Band gaps for a set of crystals of two elements

The table lists the band gaps of 14 crystals of two elements, calculated with TASK in GPAW 26.7.0. All structures had been relaxed with PBEsol first. Mean atomic mass comes from the formula, not from the calculations.

| crystal | structure | mean atomic mass (u) | band gap (eV) |
|---|---|---|---|
| SnTe | rock salt | 123 | 0.3 |
| Si7Sn | P-4m2 | 39 | 0.7 |
| InAs | zinc blende | 95 | 0.7 |
| BSb | zinc blende | 66 | 1.1 |
| SiC | P6_3/mmc | 20 | 1.3 |
| GeSe2 | P3_121 | 77 | 1.7 |
| CaH2 | fluorite | 14 | 1.9 |
| TiO2 | I4_1/amd | 27 | 3.0 |
| SrTe | rock salt | 108 | 3.0 |
| PbI2 | Pnma | 154 | 3.4 |
| GeO2 | I4_1/amd | 35 | 3.9 |
| BeSe | wurtzite | 44 | 4.5 |
| PbCl2 | fluorite | 93 | 5.0 |
| CsF | rock salt | 76 | 8.0 |

At the extremes of band gap stand CsF with 8.0 eV and SnTe with 0.3 eV. The band gap does not follow the mean atomic mass in any clear way here. GeSe2 and CsF almost match in mean atomic mass (77 u against 76 u). Their band gaps, 1.7 eV and 8.0 eV, do not.